The table lists the band gap, electron affinity and surface energy of 10 films that contain cadmium, calculated with PBEsol in the unnamed code.

```
crystal	crystal structure	film	band gap (eV)	electron affinity (eV)	surface energy (J/m²)
CdHgTeS(11-20)	R3m	4.4 Å	1.559	3.9	0.162
CdPbTe2(11-20)	R-3m	4.5 Å	1.013	3.9	0.206
Zn2CdHg3Se3S3(10-10)	P31m	18.5 Å	0.678	4.9	0.264
Zn4CdTe4Se(100)	Imm2	4.3 Å	2.281	3.2	0.277
Cd5Te3Se2(100)	I-4m2	9.0 Å	1.250	4.1	0.279
CdSe(10-10)	wurtzite	18.6 Å	0.922	4.8	0.305
InCdAgSe3(010)	Cm	6.4 Å	1.099	4.3	0.354
CdTe(10-10)	P3_121	9.1 Å	0.603	4.4	0.398
SrCdSnH2(11-20)	P3m1	14.2 Å	0.241	3.9	0.597
TiCdCu2S4(100)	I-42m	8.2 Å	0.576	5.5	0.804
```

Of all entries, Zn4CdTe4Se(100) reaches the largest band gap (2.281 eV) and SrCdSnH2(11-20) the smallest (0.241 eV). In most pairs, the crystal with the higher surface energy has the smaller band gap.

The tendency fails for InCdAgSe3(010) and Zn2CdHg3Se3S3(10-10). Although InCdAgSe3(010) has the higher surface energy, 0.354 J/m² against 0.264 J/m², its band gap of 1.099 eV is larger than the 0.678 eV of Zn2CdHg3Se3S3(10-10). Another case runs against the trend. Zn4CdTe4Se(100) has a higher surface energy than CdPbTe2(11-20), 0.277 J/m² against 0.206 J/m², but its band gap of 2.281 eV is larger than the 1.013 eV of CdPbTe2(11-20). With almost equal surface energies of 0.277 J/m² and 0.279 J/m², the crystals Zn4CdTe4Se(100) and Cd5Te3Se2(100) still differ in band gap, at 2.281 eV and 1.250 eV. A mean band gap of 1.341 eV holds for the 5 crystals that contain tellurium. The remaining ones average 0.703 eV.